## Data for sheets that contain germanium: ionisation energy and band gap

The 6 sheets that contain germanium below are listed with their ionisation energy and band gap, computed by LDA in GPAW. The atomic positions and cell shapes come from an earlier relaxation with PBE+D3(BJ).

```
crystal           form  ionisation energy (eV)  band gap (eV)
GeSnSe4   single layer                     5.8           0.21
GeSn2Se6  single layer                     5.8           0.31
ZrGeTe4       2 layers                     4.9           0.39
GeP           3 layers                     5.0           0.46
GeSnS4        3 layers                     6.5           0.75
GeAsSe        3 layers                     5.7           1.44
```

The data show no systematic dependence of band gap on ionisation energy. Extremes of ionisation energy: maximum 6.5 eV (GeSnS4), minimum 4.9 eV (ZrGeTe4). The 3 crystals that contain tin have a mean ionisation energy of 6.0 eV, the remaining ones 5.2 eV.